Films that contain phosphorus and their calculated work function and density of states near the Fermi level

Below are calculated values of the work function and density of states near the Fermi level for 8 films that contain phosphorus, obtained with PBEsol in SIESTA 5.4.2. All structures were relaxed with PBE before these calculations.

```json
[
  {"crystal": "Sc3PSe2(110)", "crystal structure": "–", "film": "12 Å, P at the surface", "work function (eV)": 3.61, "DOS within 0.2 eV of the Fermi level (states/eV per atom)": 0.61},
  {"crystal": "NbP(11-20)", "crystal structure": "WC type", "film": "6.7 Å", "work function (eV)": 3.97, "DOS within 0.2 eV of the Fermi level (states/eV per atom)": 0.65},
  {"crystal": "Ru2AsP(010)", "crystal structure": "Pmc2_1", "film": "12.9 Å", "work function (eV)": 3.99, "DOS within 0.2 eV of the Fermi level (states/eV per atom)": 0.52},
  {"crystal": "ScAl2P3(11-20)", "crystal structure": "P-6m2", "film": "5.4 Å", "work function (eV)": 4.38, "DOS within 0.2 eV of the Fermi level (states/eV per atom)": 0.36},
  {"crystal": "TaNbAsP(010)", "crystal structure": "Imm2", "film": "6.8 Å", "work function (eV)": 4.51, "DOS within 0.2 eV of the Fermi level (states/eV per atom)": 0.60},
  {"crystal": "MoP(11-20)", "crystal structure": "WC type", "film": "8.1 Å", "work function (eV)": 4.55, "DOS within 0.2 eV of the Fermi level (states/eV per atom)": 0.91},
  {"crystal": "Ta2AsP(010)", "crystal structure": "Imm2", "film": "6.8 Å", "work function (eV)": 4.63, "DOS within 0.2 eV of the Fermi level (states/eV per atom)": 0.52},
  {"crystal": "WP(001)", "crystal structure": "Pnma", "film": "9.4 Å", "work function (eV)": 4.89, "DOS within 0.2 eV of the Fermi level (states/eV per atom)": 0.58}
]
```

At one end of the range sits MoP(11-20), whose density of states near the Fermi level is 0.91 states/eV per atom, and at the other end sits ScAl2P3(11-20), with 0.36 states/eV per atom. The density of states near the Fermi level does not follow the work function in any evident way here. Although the work function is almost identical for TaNbAsP(010) (4.51 eV) and MoP(11-20) (4.55 eV), the density of states near the Fermi level is 0.60 states/eV per atom for the former and 0.91 states/eV per atom for the latter.